Crystals that contain magnesium: band gap and formation energy

The following 10 crystals that contain magnesium were calculated with r2SCAN in the unnamed plane-wave code, and the table gives their band gap and formation energy. Mean atomic masses in the table are derived from the formulae, not from the calculations.

```
crystal               band gap (eV)  mean atomic mass (u)  formation energy (eV/atom)
MgMnF6 (Fm-3m)                 3.03                 24.15                     -3.1134
MgNb2S4 (Pnnm)                 0.62                 48.34                     -1.4693
Mg2Sb (antifluorite)           0.00                 56.79                     -0.1867
Mg3TeSe2 (P3m1)                2.27                 59.74                     -1.3074
MgZnSe2 (R-3m)                 0.87                 61.91                     -0.9752
MgCu2SiSe4 (I-42m)             1.24                 61.92                     -0.6402
MgCo6Ge6 (P6/mmm)              0.00                 62.59                     -0.0955
MgPd (CsCl type)               0.00                 65.36                     -0.7169
Mg2Bi (P6/mmm)                 0.00                 85.86                      0.1125
La2MgCdAg4 (P4/mmm)            0.00                105.75                     -0.2603
```

Averaged over the 3 crystals that contain selenium, the band gap is 1.46 eV, against 0.52 eV for the remaining crystals. Crystals with a larger band gap tend to have a lower formation energy, though not in every case. MgCu2SiSe4 and MgNb2S4 do not follow this tendency. MgCu2SiSe4 has the larger band gap (1.24 eV against 0.62 eV), but its formation energy (-0.6402 eV/atom) is higher than that of MgNb2S4 (-1.4693 eV/atom).